# Band gap and effective electron mass calculated for crystals that contain gallium

The following table gives the band gap and effective electron mass of 9 crystals that contain gallium, as calculated in SIESTA with PBE. The calculations were performed on crystal structures previously relaxed with LDA.

```
crystal             band gap (eV)  electron mass (mₑ)
Ga5As4P (I-4)                 1.2                 0.1
GaAlSb2 (Cm)                  0.6                 0.1
AlGa4As3P2 (R3m)              1.2                 0.1
Ga2In2N3F3 (R3)               0.9                 0.2
ScGaInN3 (C2/m)               1.5                 0.2
Sr2NbGaO6 (P4/mmm)            0.8                 0.4
Sc2AlGaO6 (P-6m2)             3.4                 0.6
ScAl2GaN4 (P3m1)              2.9                 0.9
Sc3GaO6 (R3)                  4.4                 1.8
```

In most cases, a larger effective electron mass goes together with a larger band gap. Comparing Sr2NbGaO6 with Ga5As4P shows an exception. The effective electron mass of Sr2NbGaO6 is larger (0.4 mₑ against 0.1 mₑ), while its band gap is smaller (0.8 eV against 1.2 eV). Splitting the table by whether the crystals contain scandium gives 4 crystals with a mean effective electron mass of 0.9 mₑ, and a mean of 0.2 mₑ for the rest.